### Maximum gap near the Fermi level, distance to the site's neighbours and change in volume per atom in a set of point defects in crystals that contain germanium

Using VASP with PBEsol, we calculated the maximum gap near the Fermi level, distance to the site's neighbours and change in volume per atom for 10 point defects in crystals that contain germanium. The table shows what came out.

| crystal | crystal structure | defect | max. gap near the Fermi level (eV) | mean distance to neighbours (Å) | change in volume (%) |
|---|---|---|---|---|---|
| GeTe | R3m | Bi-doped, cell of 32 atoms | 0.378 | 2.97 | -0.508 |
| Si5Ge | I-4m2 | Sb-doped, cell of 30 atoms | 0.439 | 2.60 | 1.605 |
| Si3Ge5 | P-43m | As-doped, cell of 32 atoms | 0.209 | 2.51 | 0.554 |
| Ge3N4 | I-43d | Se-doped, cell of 28 atoms | 0.779 | 2.34 | 6.454 |
| TiGe3O8 | C2/m | 16.7% Bi | 0.357 | 2.14 | 6.800 |
| Si3Ge5Sn2 | C2 | 6.67% C | 0.343 | 2.12 | -4.159 |
| Ga4GeO8 | C2/m | Sn-doped, cell of 26 atoms | 1.746 | 2.09 | 5.295 |
| Zr3Ge3N8 | R-3m | 16.7% Nb | 1.175 | 1.97 | -0.577 |
| SiGe5N8 | Pm | 10% Al | 2.623 | 1.86 | 0.354 |
| SiGeO4 | Cmmm | 6.25% N, −1% biaxial strain in the (001) plane | 2.455 | 1.85 | 0.414 |

We see no clear link between the change in volume per atom and the distance to the site's neighbours among these crystals. If we split the table, the 5 crystals that contain silicon come to a mean change in volume per atom of -0.246 %, compared with 3.493 % for the others.